The table below gives calculated mean nearest-neighbour distance, density and minimum direct gap for 11 crystals of four elements, obtained with HSE06+D3 as implemented in VASP. The column giving mean atomic mass is obtained from each formula and is not an outcome of the calculations.

```
crystal      structure  mean nearest-neighbour distance (Å)  density (g/cm³)  minimum direct gap (eV)  mean atomic mass (u)
Bi2Sb2Te3S3         Pm                               2.7494              6.3                    0.569                114.05
SbAs3Te4Se2         Pm                               2.7626              6.2                    0.617                101.49
Y2Bi2Te3S3          Pm                               2.7922              5.9                    1.215                107.48
Hf2Sn2SeS7        P3m1                               2.5577              5.3                    2.115                 74.82
HC4BrN             P-1                               1.3384              2.4                    2.324                 20.42
Mg2Sc2Te2S3      P-3m1                               2.5487              3.5                    2.721                 54.43
H5C5SN3            P-1                               1.1795              1.5                    3.099                  9.94
RuC3Br2O3         C2/m                               1.5365              3.1                    3.591                 38.32
H4SeCN2           Pnma                               1.1602              2.1                    4.240                 15.38
SnH9C3Cl        P2_1/m                               1.2574              2.0                    6.058                 14.23
GeH9C3Cl        P2_1/m                               1.2300              1.6                    6.817                 10.94
```

Crystals with a higher density generally have a smaller minimum direct gap, although the pattern is not without exceptions. The trend does not hold for H4SeCN2 and H5C5SN3. Although H4SeCN2 has the higher density of the two (2.1 g/cm³ versus 1.5 g/cm³), its minimum direct gap of 4.240 eV is larger than that of H5C5SN3 (3.099 eV). Splitting the table, the 6 crystals that contain carbon average 4.355 eV in minimum direct gap, and the remainder 1.447 eV. GeH9C3Cl has the largest minimum direct gap of all entries, at 6.817 eV. At the other end is Bi2Sb2Te3S3, with 0.569 eV.